# Films with (110) faces: maximum atomic spin moment, work function and mean nearest-neighbour distance

Given below are maximum atomic spin moment, work function and mean nearest-neighbour distance of 8 films with (110) faces, as calculated with WC using SIESTA.

| crystal | crystal structure | film | max. spin moment of an atom (μB) | work function (eV) | mean nearest-neighbour distance (Å) |
|---|---|---|---|---|---|
| MnFePt2(110) | – | 8 Å, Mn at the surface | 4.09 | 4.6 | 2.654 |
| FePt(110) | – | 8 Å, Fe at the surface | 3.19 | 4.9 | 2.622 |
| FePt2Ru(110) | – | 8 Å, Ru at the surface | 2.85 | 5.1 | 2.605 |
| FePdRh2(110) | – | 8 Å, Fe at the surface | 3.26 | 4.5 | 2.581 |
| AlFe2Ni3(110) | – | 10 Å, Al at the surface | 2.53 | 4.5 | 2.464 |
| NiCu(110) | P4/mmm | 3.5 Å | 0.54 | 4.9 | 2.389 |
| FeCo(110) | Cmme | 9.1 Å | 2.91 | 4.1 | 2.351 |
| Cd3Ni2O5(110) | – | 9 Å, Ni at the surface | 0.80 | 5.1 | 1.991 |

- A tendency is seen: as the maximum atomic spin moment rises, the mean nearest-neighbour distance mostly rises with it.
- Against this trend, the mean nearest-neighbour distance of FeCo(110) (2.351 Å) is smaller than that of AlFe2Ni3(110) (2.464 Å), even though the maximum atomic spin moment of FeCo(110) (2.91 μB) is larger than that of AlFe2Ni3(110) (2.53 μB).
- The largest maximum atomic spin moment is found for MnFePt2(110) (4.09 μB), the smallest for NiCu(110) (0.54 μB).